**Films that contain nitrogen: mean nearest-neighbour distance and electron affinity**

This table holds calculated values of the mean nearest-neighbour distance and electron affinity for 16 films that contain nitrogen. The calculations were done in VASP 6.6.1 at the PBEsol level.

| crystal | crystal structure | film | mean nearest-neighbour distance (Å) | electron affinity (eV) |
|---|---|---|---|---|
| AlIn2P2N(11-20) | P3m1 | 3.8 Å | 2.184 | 3.79 |
| GaInSbN(11-20) | P3m1 | 7.7 Å | 2.133 | 4.37 |
| NaTaN2(11-20) | R-3m | 7.8 Å | 2.117 | 2.87 |
| GaN(001) | rock salt | 12.7 Å | 2.095 | 4.57 |
| GaInAsN(11-20) | R3m | 3.6 Å | 2.087 | 3.95 |
| ZrNF(001) | P2_1/c | 7.9 Å | 2.049 | 1.48 |
| Al2PN(010) | Cm | 5.2 Å | 1.960 | 3.85 |
| NbNO(010) | P2_1/c | 7.5 Å | 1.950 | 2.27 |
| CaGaN(100) | P4/nmm | 3.5 Å | 1.947 | 2.24 |
| GaInN2(010) | Cm | 6.7 Å | 1.944 | 4.65 |
| Ga5InN6(10-10) | P31m | 4.9 Å | 1.887 | 4.62 |
| HfMoN2O2(110) | C2/m | 7.5 Å | 1.851 | 4.87 |
| KSeCN(010) | Pbcm | 16.7 Å | 1.762 | 1.96 |
| CuSi2N3(110) | Cmc2_1 | 9.5 Å | 1.735 | 2.55 |
| Si3N4(0001) | P6_3/m | 5.8 Å | 1.665 | 3.92 |
| B2AsN(010) | C2/m | 6.6 Å | 1.602 | 4.72 |

The electron affinity does not follow the mean nearest-neighbour distance in any clear way across this table. The mean electron affinity is 4.28 eV among the 5 crystals that contain indium and 3.21 eV among the rest.